Crystals of space group P6_3/mcm that contain bismuth and their calculated lattice parameter c and formation energy

The table below lists the lattice parameter c and formation energy of 13 crystals of space group P6_3/mcm that contain bismuth, calculated with PBE in VASP.

| crystal | c (Å) | formation energy (eV/atom) |
|---|---|---|
| Dy3CoBi5 | 6.565 | -0.396 |
| Mn5CuBi3 | 5.552 | 0.416 |
| Zr5Bi3As | 6.085 | -0.566 |
| Hf5FeBi3 | 5.841 | -0.127 |
| Tb3MnBi5 | 6.494 | -0.461 |
| Pr3MnBi5 | 6.580 | -0.548 |
| Hf5CoBi3 | 5.805 | -0.175 |
| Zr5Bi3P | 6.211 | -0.642 |
| La5Bi3 | 6.750 | -0.839 |
| Sm3VBi5 | 6.528 | -0.526 |
| Zr5Bi3Sb | 6.060 | -0.429 |
| Ta5FeBi3 | 5.555 | 0.503 |
| Hf2Mn3CuBi3 | 5.894 | 0.228 |

The formation energy ranges from -0.839 eV/atom for La5Bi3 to 0.503 eV/atom for Ta5FeBi3. Crystals with a larger lattice parameter c tend to have a lower formation energy, although the trend is not strict. An exception is Dy3CoBi5: its lattice parameter c (6.565 Å) is larger than that of Zr5Bi3As (6.085 Å), yet its formation energy (-0.396 eV/atom) is higher than that of Zr5Bi3As (-0.566 eV/atom). Along Zr5Bi3P -0.642 eV/atom, Zr5Bi3As -0.566 eV/atom, Zr5Bi3Sb -0.429 eV/atom, where a single element moves down its group, each step gives a larger formation energy.